6 lithium vacancies in crystals that contain chlorine, outward shift of the neighbours and maximum shift of a host atom. All values calculated with PET-OMat-S in UPET 0.3.1.

| crystal | crystal structure | defect | mean outward shift of neighbours (Å) | max. shift of a host atom (Å) |
|---|---|---|---|---|
| NaLiCl2 | P4/mmm | Li vacancy, cell of 31 atoms | 0.215 | 0.4 |
| LiCl | R-3m | Li vacancy, +1% biaxial strain in the (111) plane, cell of 31 atoms | 0.042 | 0.3 |
| Li4BrCl3 | Cmmm | Li vacancy (next to 1 Br and 5 Cl), cell of 31 atoms | 0.074 | 0.2 |
| Li2BrCl | R-3m | Li vacancy, cell of 27 atoms | 0.080 | 0.2 |
| Li6VCl8 | Fm-3m | Li vacancy, cell of 29 atoms | 0.081 | 0.1 |
| Li2ReCl6 | – | Li vacancy, sheet, cell of 35 atoms | 0.061 | 0.1 |

For these crystals, outward shift of the neighbours and maximum shift of a host atom are not related in any evident way.